## Computed formation energy and density of states near the Fermi level for crystals that contain sulfur

With r2SCAN+D3(BJ) in the unnamed plane-wave code, the formation energy and density of states near the Fermi level were calculated for 10 crystals that contain sulfur, and the table collects the results.

```
crystal          formation energy (eV/atom)  DOS within 0.2 eV of the Fermi level (states/eV per atom)
NbS2 (P6_3/mmc)                       -1.28                                                      0.892
SnTeS (R3m)                           -0.06                                                      0.623
ReMoS4 (P-6m2)                        -0.74                                                      0.590
ReMoSeS3 (Pm)                         -0.67                                                      0.496
TaSnS4 (P-6m2)                        -0.74                                                      0.470
NbWS4 (P-6m2)                         -1.12                                                      0.444
GaAgSeS (P-6m2)                       -0.17                                                      0.396
RuS2 (rutile)                         -0.47                                                      0.346
ReSnS4 (P-6m2)                        -0.30                                                      0.329
VSnS4 (C2/m)                          -0.75                                                      0.306
```

In this table, the density of states near the Fermi level and the formation energy show no clear connection. At the extremes of density of states near the Fermi level stand NbS2 with 0.892 states/eV per atom and VSnS4 with 0.306 states/eV per atom.